For each of 18 films that contain sodium, the table gives surface energy, band gap and ionisation energy. These are PBEsol results obtained with GPAW.

```
crystal          crystal structure    film  surface energy (J/m²)  band gap (eV)  ionisation energy (eV)
NaBH4(001)                P4_2/nmc   8.7 Å                    0.2           5.80                   6.703
Na2CdSnSe4(010)               C2/m   4.0 Å                    0.2           2.08                   5.625
NaH(001)                 rock salt  11.9 Å                    0.2           3.28                   4.139
Na2PtH6(110)                 Fm-3m  10.2 Å                    0.3           3.51                   6.117
NaBr(110)                rock salt  12.5 Å                    0.3           3.66                   5.981
Na3PS4(001)                  I-43m   6.9 Å                    0.3           2.67                   5.949
NaBiSeS(11-20)                 R3m   4.1 Å                    0.3           2.09                   4.846
NaSbTe2(11-20)                R-3m   8.7 Å                    0.3           0.86                   4.600
Na2MgCl4(100)                 Pbam   6.9 Å                    0.3           4.11                   6.925
Na4SnS4(001)               P-42_1c   3.5 Å                    0.3           2.23                   5.647
NaCl(110)                rock salt  15.8 Å                    0.4           4.38                   6.247
Na4HgP2(11-20)                R-3m   9.9 Å                    0.4           0.81                   3.539
NaC(110)                  I4_1/acd   4.7 Å                    0.4           3.82                   4.649
NaCuSe(100)                 P4/nmm   6.0 Å                    0.4           0.35                   3.515
NaS(10-10)                   P-62m   4.4 Å                    0.4           1.01                   3.422
NaBiS2(11-20)                 R-3m  12.0 Å                    0.5           1.57                   4.791
Na3AlP2(001)                  Ibam   9.0 Å                    0.6           1.03                   3.975
NaLiY2Se4(010)                C2/m   8.1 Å                    0.8           1.98                   4.995
```

Band gap ranges from 0.35 eV for NaCuSe(100) to 5.80 eV for NaBH4(001). In most cases, the larger the band gap, the higher the ionisation energy. Against the tendency: band gap 3.28 eV for NaH(001) and 1.98 eV for NaLiY2Se4(010), ionisation energy 4.139 eV and 4.995 eV. The ionisation energy of NaH(001) is thus lower despite its larger band gap. Crystals that contain hydrogen (3 of them) average 4.20 eV in band gap. The remaining crystals average 2.18 eV.